Crystals that contain nitrogen: density of states near the Fermi level, formation energy and Fermi velocity

ABINIT calculations with LDA gave the density of states near the Fermi level, formation energy and Fermi velocity of the 6 crystals that contain nitrogen tabulated below. Mean atomic masses follow from the formulas, not from the calculations.

| crystal | DOS within 0.2 eV of the Fermi level (states/eV per atom) | formation energy (eV/atom) | mean atomic mass (u) | mean Fermi velocity (×10⁵ m/s) |
|---|---|---|---|---|
| ZrTiN2 (P-6m2) | 0.3 | -2.0722 | 42 | 4.4 |
| HfMoN2 (P-6m2) | 0.6 | -1.3178 | 76 | 2.9 |
| Zr2CN (R-3m) | 0.3 | -1.6128 | 52 | 8.3 |
| NbN (wurtzite) | 0.3 | -1.1081 | 53 | 3.4 |
| NbVN2 (P-6m2) | 0.2 | -1.5420 | 43 | 2.5 |
| VWN2 (P-6m2) | 0.5 | -1.1739 | 66 | 4.6 |

Crystals with a higher mean atomic mass mostly have a higher density of states near the Fermi level. NbVN2 and ZrTiN2 run against the tendency. NbVN2 has the higher mean atomic mass, 43 u against 42 u, yet the lower density of states near the Fermi level, 0.2 states/eV per atom against 0.3 states/eV per atom.